Computed band gap and surface energy for films that contain antimony

Here we collect band gap and surface energy of 12 films that contain antimony, each value calculated with PBEsol using Quantum ESPRESSO 7.5.

```
crystal,crystal structure,film,band gap (eV),surface energy (J/m²)
Ga2InSbP2(11-20),P3m1,4.1 Å,1.565,0.39
LiSnSb(100),Cmc2_1,8.5 Å,0.387,0.41
SrCd2Sb2(11-20),P-3m1,4.7 Å,1.302,0.49
CaZn2SbAs(11-20),P3m1,4.3 Å,1.505,0.55
LaSb2(110),Cmce,4.4 Å,0.000,0.55
GaBSbN(11-20),R3m,5.2 Å,0.000,0.63
Al5Sb2P3(100),I-4m2,4.1 Å,1.127,0.65
AlGaSbP(11-20),R3m,6.1 Å,0.000,0.69
LaPd2Sb2(100),P4/nmm,7.0 Å,0.000,0.94
IrSbTe(010),Pca2_1,12.8 Å,0.358,0.96
OsSbSe(001),P2_1/c,8.9 Å,0.000,1.32
RuSb2(010),Pnnm,16.7 Å,0.000,1.34
```

RuSb2(010) has the highest surface energy in the table, at 1.34 J/m², and Ga2InSbP2(11-20) the lowest, at 0.39 J/m². We see a general tendency for a larger band gap to go with a lower surface energy. Not every pair follows the pattern. For IrSbTe(010) and LaSb2(110), the band gaps are 0.358 eV and 0.000 eV, so IrSbTe(010) has the larger band gap, yet the surface energies are 0.96 J/m² and 0.55 J/m², and the surface energy of IrSbTe(010) is the higher one. One more counterexample comes from CaZn2SbAs(11-20) and LiSnSb(100). For band gap, we get 1.505 eV for CaZn2SbAs(11-20) and 0.387 eV for LiSnSb(100). For surface energy, we get 0.55 J/m² for CaZn2SbAs(11-20) and 0.41 J/m² for LiSnSb(100). So CaZn2SbAs(11-20) has the larger band gap but the higher surface energy.